Debye temperature, Young's modulus, longitudinal speed of sound and elastic constant C12 for a set of crystals of three elements

For 13 crystals of three elements, I calculated the Debye temperature, Young's modulus, longitudinal speed of sound and elastic constant C12 with EAM in LAMMPS. The results are in the table below.

\begin{tabular}{lrrrr}
\hline
crystal & elastic Debye temperature (K) & Young's modulus (GPa) & longitudinal speed of sound (km/s) & C12 (GPa) \\
\hline
Fe4CoPd5 (P4/mmm) & 334.35 & 154 & 5.0 & 108.46 \\
Co2NiCu3 (P-3m1) & 387.38 & 160 & 5.1 & 107.49 \\
Fe8CoNi3 (P-3m1) & 326.31 & 108 & 4.8 & 100.47 \\
CoCu6Ag (P4/mmm) & 259.46 & 80 & 4.1 & 108.55 \\
Al2CoCu2 (R3m) & 315.33 & 80 & 4.6 & 60.50 \\
CoNi2Pt12 (I4/m) & 270.21 & 205 & 4.4 & 228.09 \\
Fe6CoPt (R-3m) & 420.78 & 228 & 5.6 & 154.08 \\
Co3Cu3Pt2 (P4mm) & 291.21 & 142 & 4.3 & 155.82 \\
FeCoNi2 (I-4m2) & 403.50 & 167 & 5.3 & 137.56 \\
Cu2AgAu (P4/mmm) & 208.73 & 79 & 3.6 & 101.41 \\
AlFeNi6 (P4/mmm) & 412.84 & 161 & 5.3 & 56.20 \\
Co2Ni2Cu (R-3m) & 422.33 & 187 & 5.4 & 117.91 \\
Co3Ni3Pt2 (P4mm) & 317.13 & 166 & 4.6 & 179.31 \\
\hline
\end{tabular}

There is a general tendency for the longitudinal speed of sound to be higher where the Young's modulus is higher. An exception can be seen in CoNi2Pt12, whose Young's modulus (205 GPa) is higher than that of Co2NiCu3 (160 GPa), while its longitudinal speed of sound (4.4 km/s) is lower than that of Co2NiCu3 (5.1 km/s). The highest Young's modulus belongs to Fe6CoPt (228 GPa), and the lowest Young's modulus to Cu2AgAu (79 GPa).